**Crystals of space group Pmmm compared by Fermi velocity and degree of spin polarisation near the Fermi level**

Calculated values only: Fermi velocity and degree of spin polarisation near the Fermi level of 14 crystals of space group Pmmm, obtained with CP2K 2026.2 at the PBE level.

\begin{tabular}{lrr}
\hline
crystal & mean Fermi velocity (×10⁵ m/s) & degree of spin polarisation (\%) \\
\hline
Ni2AuIr & 2.2 & 5.26 \\
MnPd2Ru & 2.7 & 4.38 \\
FeNiPtRe & 2.7 & 7.92 \\
Fe2CoCu & 3.1 & 61.94 \\
SrCoSO & 3.2 & 77.92 \\
SrFeSO & 3.3 & 69.06 \\
FeNiPdPt & 3.5 & 55.53 \\
CaNiSO & 3.7 & 62.54 \\
NiCuAgPt & 3.8 & 24.52 \\
Fe2NiPt & 4.3 & 49.78 \\
Fe2PdPt & 4.3 & 49.84 \\
SrMnSO & 4.6 & 36.59 \\
MnCuPd2 & 5.2 & 18.03 \\
MnZnPd2 & 6.5 & 14.79 \\
\hline
\end{tabular}

Within this set, the degree of spin polarisation near the Fermi level cannot be read off from the Fermi velocity.